Calculated values of mean nearest-neighbour distance, density, effective electron mass and formation energy are tabulated for 14 crystals of space group Cmcm. The method is r2SCAN and the program VASP.

| crystal | mean nearest-neighbour distance (Å) | density (g/cm³) | electron mass (mₑ) | formation energy (eV/atom) |
|---|---|---|---|---|
| Ca3Sn2O7 | 2.1062 | 4.92 | 0.4 | −2.607 |
| K2SiO3 | 2.0410 | 3.04 | 0.4 | −2.454 |
| TaFeO4 | 1.8686 | 6.41 | 1.6 | −2.326 |
| WO3 | 1.7998 | 6.87 | 0.4 | −2.265 |
| Li2SeO4 | 1.7519 | 3.44 | 0.7 | −1.548 |
| CsYHgS3 | 2.7318 | 4.95 | 0.4 | −1.521 |
| Sn2Pb3O7 | 2.1694 | 9.20 | 0.7 | −1.516 |
| CsYHgSe3 | 2.8554 | 5.71 | 0.3 | −1.460 |
| CsCu2Cl3 | 2.5089 | 3.86 | 0.4 | −1.163 |
| CsAg2BrCl2 | 2.7708 | 4.33 | 0.4 | −1.131 |
| CsAg2I2Br | 2.9870 | 4.74 | 0.3 | −0.985 |
| TlPbI3 | 3.2839 | 6.23 | 0.4 | −0.912 |
| KAuS | 2.6170 | 5.39 | 0.5 | −0.890 |
| CsCuS2 | 2.5320 | 3.06 | 0.9 | −0.712 |

Crystals with a larger mean nearest-neighbour distance mostly have a higher formation energy as well. The tendency does not hold for Ca3Sn2O7 and Li2SeO4. Although Ca3Sn2O7 has the larger mean nearest-neighbour distance of the two (2.1062 Å, 1.7519 Å), its formation energy of −2.607 eV/atom is lower than the −1.548 eV/atom of Li2SeO4. CsYHgSe3 and CsCuS2 are a further exception. CsYHgSe3 has the larger mean nearest-neighbour distance (2.8554 Å against 2.5320 Å), yet its formation energy of −1.460 eV/atom is lower than that of CsCuS2, which is −0.712 eV/atom.